### Crystals that contain yttrium: maximum zone-centre phonon frequency without LO shift, refractive index and band gap

This brief covers 12 crystals that contain yttrium. For each, it gives maximum zone-centre phonon frequency without LO shift, refractive index and band gap. The values come from PBEsol calculations run in VASP 6.6.1.

\begin{tabular}{lrrrr}
\hline
crystal & structure & max. phonon at Γ, no LO shift (cm⁻¹) & long-wavelength refractive index & band gap (eV) \\
\hline
YF3 & R-3c & 589 & 1.41 & 7.3 \\
CsRbNaYCl6 & F-43m & 290 & 1.67 & 5.1 \\
LaYSi2O7 & C2 & 994 & 1.84 & 4.8 \\
Y2CN2O2 & P-3m1 & 2135 & 2.03 & 3.9 \\
Y2Hf2O7 & Fd-3m & 797 & 2.14 & 3.2 \\
La2YCu3O6 & C2/m & 681 & 2.23 & 2.5 \\
YScV2O8 & I-4 & 824 & 2.37 & 2.4 \\
YAgS2 & P3m1 & 321 & 2.73 & 1.9 \\
YScIn2N4 & P2/m & 591 & 3.01 & 1.8 \\
YAl2GaN4 & C2/m & 702 & 2.77 & 1.8 \\
YNbO4 & P-4m2 & 648 & 2.59 & 1.7 \\
Y2InN3 & Immm & 510 & 3.06 & 1.2 \\
\hline
\end{tabular}

The trend is negative. A higher refractive index usually comes with a smaller band gap. YScIn2N4 goes against this trend. Its refractive index is higher than that of YNbO4, 3.01 against 2.59. Yet its band gap is larger, 1.8 eV against 1.7 eV. Y2InN3 has the highest refractive index in the table: 3.06. YF3 has the lowest: 1.41.

Band gaps from PBEsol are typically too small compared with measurement.